Computed values of mean nearest-neighbour distance and formation energy for crystals of three elements

The following table gives 16 crystals of three elements together with their mean nearest-neighbour distance and formation energy, as obtained from PBEsol calculations run in Quantum ESPRESSO. Do not mistake the mean atomic mass for a computed property, because it comes straight from the formula of each crystal.

```
crystal     structure  mean atomic mass (u)  mean nearest-neighbour distance (Å)  formation energy (eV/atom)
Sc2SiO5        Cmc2_1                  24.7                               1.8474                     −3.2338
Ge3SnTe4         Cmmm                 105.9                               2.9623                     −0.1299
ZrHfO4       P2_12_12                  55.6                               2.0305                     −3.5354
CrW7N8           P3m1                  90.7                               2.1182                     −0.4421
CoNi2Pd          P3m1                  70.7                               2.4597                      0.0916
Hf3TiO8         P-4m2                  59.3                               2.0226                     −3.4281
Co2Pt3Si10     I4/mmm                  65.6                               2.3714                     −0.5402
Ti6CN5           P2/m                  30.8                               2.1016                     −1.8199
InH2F          P4/mmm                  34.0                               1.9493                     −0.6260
In7Sb3As4         R3m                 104.9                               2.6834                     −0.1144
InCd2Ag         F-43m                 111.9                               2.9918                      0.0729
NaFeO2       P4_12_12                  27.7                               1.9752                     −1.3797
Si5Ge3Sn4          Cm                  69.4                               2.4695                      0.1919
ZrTiN2           R-3m                  41.8                               2.1691                     −1.9167
CaPd2As2       I4/mmm                  80.6                               2.6393                     −0.7474
Pb2SeS           Imma                 131.4                               2.9801                     −0.5450
```

The mean nearest-neighbour distance ranges from 1.8474 Å for Sc2SiO5 up to 2.9918 Å for InCd2Ag. Crystals with a larger mean nearest-neighbour distance tend to have a higher mean atomic mass as well, although the trend is not strict.

Not every pair follows this pattern. Compare Si5Ge3Sn4 and CrW7N8: Si5Ge3Sn4 has the larger mean nearest-neighbour distance, 2.4695 Å to 2.1182 Å, and still its mean atomic mass, 69.4 u, is lower than the 90.7 u of CrW7N8. Comparing Ti6CN5 with Hf3TiO8 gives another counterexample. The mean nearest-neighbour distance of Ti6CN5, at 2.1016 Å, is larger than the 2.0226 Å of Hf3TiO8, whereas its mean atomic mass, at 30.8 u, is lower than the 59.3 u found for Hf3TiO8. Although the mean nearest-neighbour distance is almost equal for CrW7N8 (2.1182 Å) and Ti6CN5 (2.1016 Å), their mean atomic mass differs clearly, 90.7 u against 30.8 u.